The table lists the density of states near the Fermi level and Young's modulus of 14 crystals that contain molybdenum, calculated with PBE in VASP.

```
crystal   structure  DOS within 0.2 eV of the Fermi level (states/eV per atom)  Young's modulus (GPa)
Cs2MoCl6      Fm-3m                                                        0.8                     10
AlCuWMo       F-43m                                                        0.6                    116
VMoH             Cm                                                        0.4                    226
Zr3MoN4       P-6m2                                                        0.6                    239
MoH2       fluorite                                                        0.4                    242
Nb2WMo2      I4/mmm                                                        0.5                    250
Ta2W2Mo        I4mm                                                        0.5                    276
WMo            Cmme                                                        0.6                    348
WMoN2          Pmm2                                                        0.5                    357
Ti2MoN3       P-3m1                                                        0.5                    376
HfMoCN         P3m1                                                        0.4                    417
W2MoSi6        Fmmm                                                        0.1                    434
Nb2MoCN2      P-6m2                                                        0.3                    479
Ta3MoC4       Pm-3m                                                        0.4                    528
```

Across the table, a higher Young's modulus generally occurs with a lower density of states near the Fermi level. Exceptions exist. One is WMo, whose Young's modulus of 348 GPa is higher than the 226 GPa of VMoH, while its density of states near the Fermi level of 0.6 states/eV per atom is higher than the 0.4 states/eV per atom of VMoH. The same kind of exception is seen for WMoN2 relative to MoH2. The Young's modulus of WMoN2 is higher at 357 GPa versus 242 GPa, yet its density of states near the Fermi level of 0.5 states/eV per atom is higher than the 0.4 states/eV per atom found for MoH2. The highest Young's modulus in the table belongs to Ta3MoC4 (528 GPa), the lowest Young's modulus to Cs2MoCl6 (10 GPa). For the 3 crystals that contain carbon, the mean Young's modulus comes to 475 GPa. The other crystals average 261 GPa.